Substitution energy and change in volume per atom computed for a set of lanthanum-doped crystals

Calculations with PBE in VASP 6.6.1 gave the substitution energy and change in volume per atom of the 9 lanthanum-doped crystals listed here.

| crystal | crystal structure | defect | substitution energy (eV) | change in volume (%) |
|---|---|---|---|---|
| RbCu4S3 | P4/mmm | La-doped, cell of 32 atoms | -1.4 | -5.6 |
| BaCuRuAs2 | I-4m2 | La-doped, cell of 25 atoms | -0.1 | -2.5 |
| YB6 | Pm-3m | La-doped, cell of 56 atoms | -1.1 | 0.5 |
| SrCa2MgSi2 | P2_1/c | La-doped, cell of 24 atoms | -0.1 | 0.6 |
| CeB6 | Pm-3m | La-doped, cell of 28 atoms | -0.3 | 0.7 |
| YSb | rock salt | La-doped, cell of 32 atoms | -0.1 | 1.1 |
| Li | bcc | La-doped, cell of 54 atoms | 0.8 | 1.9 |
| MgZnO2 | P-4m2 | La-doped, +2% biaxial strain in the (001) plane, cell of 32 atoms | 0.0 | 4.1 |
| ScTaO4 | C2/c | La-doped, cell of 24 atoms | 0.0 | 5.8 |

Crystals with a larger change in volume per atom mostly had a higher substitution energy as well. Against this tendency, the substitution energy of La-doped CeB6 (-0.3 eV) was lower than that of La-doped BaCuRuAs2 (-0.1 eV), even though its change in volume per atom was larger (0.7 % against -2.5 %). All defects were treated as neutral. Their energies referred to atoms exchanged with the pure elements.